Calculations with PBEsol, carried out in VASP 6.6.1, give the volume per atom and density of the 8 crystals that contain tungsten listed below. No calculation is needed for the mean atomic mass, which is given by the formula.

```
crystal           volume per atom (Å³)  mean atomic mass (u)  density (g/cm³)
WSiO4 (Pmmm)                     9.662                    46              7.9
Hf2NbWO8 (Pm)                   11.937                    63              8.8
WMoSi4 (Cmmm)                   13.334                    65              8.1
WO2 (Cmcm)                       9.659                    72             12.4
TiCo8W3 (P3m1)                  11.602                    89             12.8
Nb2WMoAs4 (Pmm2)                16.501                    96              9.6
NbW3C3 (R3m)                    11.300                    97             14.3
Ta2W3CN4 (Cm)                   10.347                    98             15.8
```

With 16.501 Å³, Nb2WMoAs4 shows the largest volume per atom of the set, whereas WO2, at 9.659 Å³, shows the smallest volume per atom. Comparing volume per atom with density across the table reveals no clear pattern. Dividing the mean atomic mass by the volume per atom gives the density. When these are expressed in u and Å³, the result times 1.6605 is the density in g/cm³.